Table of longitudinal speed of sound, transverse speed of sound, Young's modulus and Poisson's ratio for crystals of four elements

Here you find calculated longitudinal speed of sound, transverse speed of sound, Young's modulus and Poisson's ratio for 17 crystals of four elements. The method is PET-OMat-S, and the program is UPET 0.3.1.

| crystal | structure | longitudinal speed of sound (km/s) | transverse speed of sound (km/s) | Young's modulus (GPa) | Poisson's ratio |
|---|---|---|---|---|---|
| Ni2IrRuSi8 | P4/mmm | 5.90 | 2.701 | 122 | 0.37 |
| V2CoNi2Si4 | P3m1 | 6.44 | 3.021 | 132 | 0.36 |
| ZnCd5W2N8 | P1 | 4.69 | 2.283 | 106 | 0.35 |
| CdMoSnO6 | P312 | 5.10 | 2.501 | 98 | 0.34 |
| CdSnPbS3 | P3m1 | 3.72 | 1.825 | 55 | 0.34 |
| ZnCdHg2Te4 | I-42m | 2.92 | 1.529 | 40 | 0.31 |
| Mg4TiSiO8 | P3m1 | 7.36 | 3.962 | 129 | 0.30 |
| AlIn5Sb3As3 | P3m1 | 3.67 | 1.987 | 53 | 0.29 |
| ScAl2InN4 | P3m1 | 7.62 | 4.149 | 192 | 0.29 |
| Zr2VW3Si3 | Amm2 | 5.71 | 3.124 | 251 | 0.29 |
| Nb2CrMoN2 | P2_1/m | 7.40 | 4.075 | 355 | 0.28 |
| Ta3Nb2VN6 | P-6 | 6.81 | 3.813 | 391 | 0.27 |
| Ti4Al4NiCu3 | Pm | 6.41 | 3.692 | 178 | 0.25 |
| HfNb2CrC4 | R3m | 7.20 | 4.189 | 382 | 0.24 |
| HfWSi2Ge2 | C2 | 5.34 | 3.117 | 240 | 0.24 |
| K2WSnO6 | Fm-3m | 6.88 | 4.026 | 240 | 0.24 |
| AlInB4N6 | P3m1 | 10.22 | 6.216 | 425 | 0.21 |

Crystals with a higher Young's modulus tend to have a lower Poisson's ratio. Take V2CoNi2Si4 and AlIn5Sb3As3. The Young's modulus of V2CoNi2Si4 is higher (132 GPa vs. 53 GPa), but its Poisson's ratio is higher (0.36 vs. 0.29). This goes against the trend. The Poisson's ratio is highest for Ni2IrRuSi8 (0.37) and lowest for AlInB4N6 (0.21). Take the 4 crystals that contain cadmium. On average, their Poisson's ratio is 0.34. The other crystals average 0.28.